For 9 crystals that contain platinum, the table gives the shear modulus, transverse speed of sound and volume per atom calculated with SevenNet-0 in SevenNet.

| crystal | shear modulus (GPa) | transverse speed of sound (km/s) | volume per atom (Å³) |
|---|---|---|---|
| CoNi2Pt (Pmmm) | 70 | 2.343 | 12.142 |
| Fe6Co2Ni3Pt (Pm) | 52 | 2.324 | 11.765 |
| Fe2CoPt (Cmmm) | 62 | 2.255 | 12.515 |
| Al4AgPtRu2 (R-3m) | 34 | 1.950 | 14.300 |
| YbPd3Pt2 (Cmmm) | 48 | 1.896 | 18.256 |
| Fe2CoNi2Pt3 (Pmm2) | 50 | 1.893 | 12.873 |
| NiPt3 (Cu3Au type) | 66 | 1.891 | 14.561 |
| YPt3 (Cu3Au type) | 45 | 1.676 | 17.605 |
| PtSnSeS3 (Ima2) | 13 | 1.543 | 23.972 |

In most cases, the crystals whose volume per atom is larger have a lower transverse speed of sound. YbPd3Pt2 and NiPt3 go against this tendency. The volume per atom of YbPd3Pt2 is larger (18.256 Å³ against 14.561 Å³), but its transverse speed of sound is higher (1.896 km/s against 1.891 km/s). Of the crystals in the table, 4 contain cobalt. Their mean volume per atom is 12.324 Å³, while the remaining ones average 17.739 Å³.